The table lists the surface energy, minimum direct gap, electron affinity and ionisation energy of 8 films with (010) faces. All values were calculated with PBE in VASP.

| crystal | crystal structure | film | surface energy (J/m²) | minimum direct gap (eV) | electron affinity (eV) | ionisation energy (eV) |
|---|---|---|---|---|---|---|
| BiSbO4(010) | Cmmm | 3.7 Å | 0.683 | 0.69 | 5.53 | 6.167 |
| Y2ScNbO7(010) | Cm | 9.6 Å | 1.164 | 3.77 | 1.88 | 5.553 |
| Sc5InN6(010) | C2/m | 9.7 Å | 2.543 | 0.96 | 2.90 | 3.622 |
| BaAu2PbO4(010) | C2/m | 7.6 Å | 0.281 | 0.21 | 4.60 | 4.805 |
| Sn2Sb2Se5(010) | Cm | 11.8 Å | 0.071 | 0.94 | 3.79 | 4.728 |
| Pb5Se4S(010) | Immm | 6.2 Å | 0.114 | 1.29 | 3.16 | 4.441 |
| Na3Ag2F5(010) | Immm | 4.9 Å | 0.219 | 1.73 | 3.53 | 5.192 |
| GaCuTeSe(010) | Cc | 12.5 Å | 0.286 | 0.78 | 4.15 | 4.927 |

The minimum direct gap and the electron affinity tend to move in opposite directions. A larger minimum direct gap mostly goes with a smaller electron affinity. The tendency does not hold for Na3Ag2F5(010) and Sc5InN6(010). The minimum direct gap of Na3Ag2F5(010) is larger (1.73 eV, against 0.96 eV for Sc5InN6(010)). Its electron affinity is larger (3.53 eV, against 2.90 eV). The minimum direct gap ranges from 0.21 eV for BaAu2PbO4(010) to 3.77 eV for Y2ScNbO7(010).